# Change in volume per atom and distance to the site's neighbours of point defects in crystals that contain tin

This table covers 17 point defects in crystals that contain tin. Its columns give the change in volume per atom and distance to the site's neighbours, computed with PBE+D3(BJ) using the unnamed code.

```
crystal      crystal structure                                                                defect  change in volume (%)  mean distance to neighbours (Å)
Sn2PbO3                 P2_1/m                                            Bi-doped, cell of 24 atoms                  −2.0                           2.2651
TiSn3Se4S4                P3m1                                            Zr-doped, cell of 48 atoms                   0.1                           2.6423
PtSnSeS3                  P3m1  Bi-doped, −0.8% biaxial strain in the (0001) plane, cell of 24 atoms                   2.2                           3.0634
TiSnSeS3                  P3m1  Sb-doped, +1.6% biaxial strain in the (0001) plane, cell of 24 atoms                   1.4                           2.9386
HfSnSe2S2                 P3m1                                             I-doped, cell of 24 atoms                   2.7                           2.9472
Sn4Se3S5                    Pm                                                                25% Nb                  −2.1                           2.5303
HfNbSnS6                  P3m1                                            Ti-doped, cell of 36 atoms                  −1.4                           2.4446
Zr2Sn2Se5S3                 Cm                                            As-doped, cell of 24 atoms                  −0.5                           2.7144
ZrSn2SeS5                 P3m1                                             P-doped, cell of 36 atoms                  −0.5                           2.6234
TaSnSe4                  P-3m1                                            Bi-doped, cell of 24 atoms                   4.7                           2.8335
ZnSn3O4                   I4mm                                            Ga-doped, cell of 32 atoms                  −0.8                           2.0616
SnSeS                     P3m1                                            Cl-doped, cell of 36 atoms                   0.7                           2.7863
GeSnS4                  I4_1/a                                            Sb-doped, cell of 60 atoms                   1.0                           2.5127
TiSn2Se3S3                P3m1                                            Sb-doped, cell of 36 atoms                   0.1                           2.6743
Hf2SnSe6                 P-3m1                                             N-doped, cell of 36 atoms                  −2.1                           2.0672
SiSnS4                   P-4m2                                            Br-doped, cell of 24 atoms                   2.6                           2.4300
Ti2SnS6                  P-3m1                                                              4.17% Bi                   1.0                           2.9873
```

Take Ti-doped HfNbSnS6 and Br-doped SiSnS4. The distance to the site's neighbours barely differs, 2.4446 Å versus 2.4300 Å. The change in volume per atom does differ, −1.4 % versus 2.6 %. The distance to the site's neighbours and the change in volume per atom tend to move together. A larger distance to the site's neighbours usually comes with a larger change in volume per atom. There can be exceptions. Compare As-doped Zr2Sn2Se5S3 with Br-doped SiSnS4. The distance to the site's neighbours is 2.7144 Å for As-doped Zr2Sn2Se5S3 and 2.4300 Å for Br-doped SiSnS4. The change in volume per atom is −0.5 % for As-doped Zr2Sn2Se5S3 and 2.6 % for Br-doped SiSnS4. So here the trend breaks, since the change in volume per atom of As-doped Zr2Sn2Se5S3 is smaller.